The table below lists the band gaps I have calculated so far for 10 crystals that contain strontium, using HSE06@PBE in GPAW 26.7.0. I did not relax the structures in this step. They come from an earlier relaxation with rev-vdW-DF2. Mean atomic masses follow from the formulas alone. They are not output of the calculations.

| crystal | structure | mean atomic mass (u) | band gap (eV) |
|---|---|---|---|
| SrSiS2F2 | Pmn2_1 | 36.3 | 3.525 |
| SrSnF4 | P4/nmm | 47.1 | 4.394 |
| SrGeS3 | R3m | 51.3 | 0.539 |
| SrO | rock salt | 51.8 | 4.998 |
| SrSnO2 | P2_1/m | 59.6 | 2.600 |
| SrSnS3 | R3m | 60.5 | 0.678 |
| Sr2TaBiO6 | Pmm2 | 66.1 | 2.714 |
| SrIBr | P3m1 | 98.1 | 5.036 |
| SrMgI4 | R-3m | 103.3 | 2.616 |
| Sr3SnI8 | P3m1 | 116.4 | 2.592 |

Among these results, SrGeS3 has the smallest band gap (0.539 eV) and SrIBr the largest band gap (5.036 eV). Knowing the band gap of a crystal here tells me little about its mean atomic mass. For the 3 entries that contain sulfur, I get a mean band gap of 1.581 eV. The other crystals give a mean of 3.564 eV. I compared SrSnO2 and SrMgI4, whose band gap is almost the same at 2.600 eV and 2.616 eV. Their mean atomic mass, however, is clearly different, 59.6 u for the first and 103.3 u for the second.